Below are the formation energy, density of states near the Fermi level and mean nearest-neighbour distance of 10 crystals of four elements, all calculated in VASP at the PBE level.

```
crystal      structure  formation energy (eV/atom)  DOS within 0.2 eV of the Fermi level (states/eV per atom)  mean nearest-neighbour distance (Å)
Ti2V2Si3Ge          Pm                       -0.51                                                        0.7                                 2.48
Ni3CuAg2Sn2       Pmm2                       -0.02                                                        0.5                                 2.64
Zr4Al2CN         P-3m1                       -0.91                                                        0.4                                 2.46
LuTiSO2         P4/mmm                       -2.27                                                        0.3                                 2.18
HfTi3Si2Ge2         Pm                       -0.66                                                        0.3                                 2.56
Sr2ZrP4C          C2/m                       -0.11                                                        0.3                                 2.49
Cu3Ag3GeSn        Pmm2                        0.08                                                        0.3                                 2.72
MgCuPCl           Pmm2                       -0.54                                                        0.3                                 2.33
ZrGeS3O           Amm2                       -1.00                                                        0.2                                 2.23
Nb3Mo2C2N3        Amm2                       -0.71                                                        0.2                                 2.21
```

Crystals with a higher formation energy mostly have a larger mean nearest-neighbour distance as well. Ti2V2Si3Ge goes against this: its formation energy is higher than that of HfTi3Si2Ge2 (-0.51 eV/atom against -0.66 eV/atom), yet its mean nearest-neighbour distance is smaller (2.48 Å against 2.56 Å). At the extremes of mean nearest-neighbour distance stand Cu3Ag3GeSn with 2.72 Å and LuTiSO2 with 2.18 Å.